Here you find 11 crystals with the bcc structure with their volume per atom and density, each calculated with revPBE+D4 in the unnamed plane-wave code.

<table>
<tr><th>crystal</th><th>volume per atom (Å³)</th><th>density (g/cm³)</th></tr>
<tr><td>Rb</td><td>93.7</td><td>1.5</td></tr>
<tr><td>Pb</td><td>30.3</td><td>11.4</td></tr>
<tr><td>Bi</td><td>30.1</td><td>11.5</td></tr>
<tr><td>Nb</td><td>18.0</td><td>8.6</td></tr>
<tr><td>Ti</td><td>17.1</td><td>4.6</td></tr>
<tr><td>Al</td><td>16.0</td><td>2.8</td></tr>
<tr><td>W</td><td>15.8</td><td>19.3</td></tr>
<tr><td>Mo</td><td>15.4</td><td>10.4</td></tr>
<tr><td>Pd</td><td>15.0</td><td>11.8</td></tr>
<tr><td>V</td><td>13.2</td><td>6.4</td></tr>
<tr><td>Fe</td><td>11.1</td><td>8.4</td></tr>
</table>

In this table the volume per atom does not follow the density in any clear way. To get the density, divide the mean atomic mass (in u) by the volume per atom (in Å³) and multiply the result by 1.6605. This gives g/cm³. W has the highest density in the table, 19.3 g/cm³, and Rb has the lowest, 1.5 g/cm³.